## Films that contain tin: surface energy and mean nearest-neighbour distance

The table lists surface energy and mean nearest-neighbour distance for 12 films that contain tin. We compute every value with PET-OMAD-S, running UPET.

```
crystal           crystal structure    film  surface energy (J/m²)  mean nearest-neighbour distance (Å)
AuPdSn8(010)                   C222  17.7 Å                  0.397                                 2.77
LiAuSn(10-10)              P6_3/mmc   8.2 Å                  1.055                                 2.77
Y2Al3SiSn(010)                   Cm  10.3 Å                  1.123                                 2.72
CuAuSn4Bi4(100)                  C2   9.9 Å                  0.444                                 2.70
PdPtSnSb(11-20)                P3m1   8.2 Å                  1.015                                 2.65
Si2Ge3Sn6Pb(100)                 C2  13.3 Å                  0.806                                 2.65
Sn4S5(001)                     I4/m  11.1 Å                  0.234                                 2.63
CuSn(10-10)               NiAs type   7.1 Å                  0.878                                 2.52
CdSnAsP(11-20)                  R3m   4.2 Å                  0.396                                 2.51
ZrSnS4(110)                    Imma  10.3 Å                  0.426                                 2.45
ZnSnO3(0001)                    R-3   9.4 Å                  0.459                                 1.97
Si3SnC4(11-20)                  R3m   8.1 Å                  2.203                                 1.87
```

In this table, mean nearest-neighbour distance and surface energy don't track each other in any clear way.